# Mean nearest-neighbour distance, density and formation energy across crystals of space group I4/m that contain oxygen

For each of 11 crystals of space group I4/m that contain oxygen, we calculated the mean nearest-neighbour distance, density and formation energy with WC, using SIESTA 5.4.2.

\begin{tabular}{lrrr}
\hline
crystal & mean nearest-neighbour distance (Å) & density (g/cm³) & formation energy (eV/atom) \\
\hline
Sr2HfTiO6 & 2.097 & 6.5 & -3.58 \\
Sr2ZrTiO6 & 2.102 & 5.3 & -3.46 \\
Ca2ZrTiO6 & 2.060 & 4.3 & -3.41 \\
Sr2HfNbO6 & 2.147 & 6.8 & -3.37 \\
Sr2HfSnO6 & 2.166 & 7.0 & -3.06 \\
Sr2HfRuO6 & 2.112 & 7.2 & -2.89 \\
Sr2HfPbO6 & 2.175 & 7.7 & -2.77 \\
Ba2NbSnO6 & 2.173 & 6.5 & -2.76 \\
Ca2NbSnO6 & 2.100 & 5.0 & -2.67 \\
Ca2LiRuO6 & 1.997 & 4.3 & -2.03 \\
NbSnPb2O6 & 2.143 & 8.6 & -1.85 \\
\hline
\end{tabular}

There is a general trend for the density and the mean nearest-neighbour distance to rise together, although it does not hold for every crystal. The trend has exceptions. Sr2HfRuO6 has a higher density than Ba2NbSnO6 (7.2 g/cm³ against 6.5 g/cm³), yet its mean nearest-neighbour distance, 2.112 Å, is smaller than that of Ba2NbSnO6, 2.173 Å. For the other crystals the mean density is 7.0 g/cm³, whereas the 3 crystals that contain calcium average 4.5 g/cm³.